Calculated Young's modulus, longitudinal speed of sound, volume per atom and Debye temperature of crystals of space group Immm that contain palladium

Using UPET with PET-OMat-S, we obtained the Young's modulus, longitudinal speed of sound, volume per atom and Debye temperature of 7 crystals of space group Immm that contain palladium, listed below.

```
crystal       Young's modulus (GPa)  longitudinal speed of sound (km/s)  volume per atom (Å³)  elastic Debye temperature (K)
Pd2Pt4Si2Ge                   137.0                                4.32                16.157                            262
CoPd2Si6                       52.6                                5.41                14.941                            252
Co2NiPd2Si10                   90.6                                5.95                14.137                            347
Ni4PdSi10                      90.7                                6.15                13.907                            359
Ni2Pd                         180.5                                5.26                12.406                            375
PdW2B2                        316.0                                5.63                11.506                            427
Ni6Pd                         215.3                                5.67                11.489                            434
```

Pd2Pt4Si2Ge shows the largest volume per atom in the table, at 16.157 Å³, while Ni6Pd shows the smallest, at 11.489 Å³. As a general tendency, the Debye temperature is lower in crystals whose volume per atom is larger.

The trend does not hold for Pd2Pt4Si2Ge and CoPd2Si6. Although Pd2Pt4Si2Ge has the larger volume per atom (16.157 Å³ versus 14.941 Å³), its Debye temperature of 262 K is higher than the 252 K of CoPd2Si6. On average, the volume per atom is 14.786 Å³ for the 4 crystals that contain silicon and 11.800 Å³ for the others.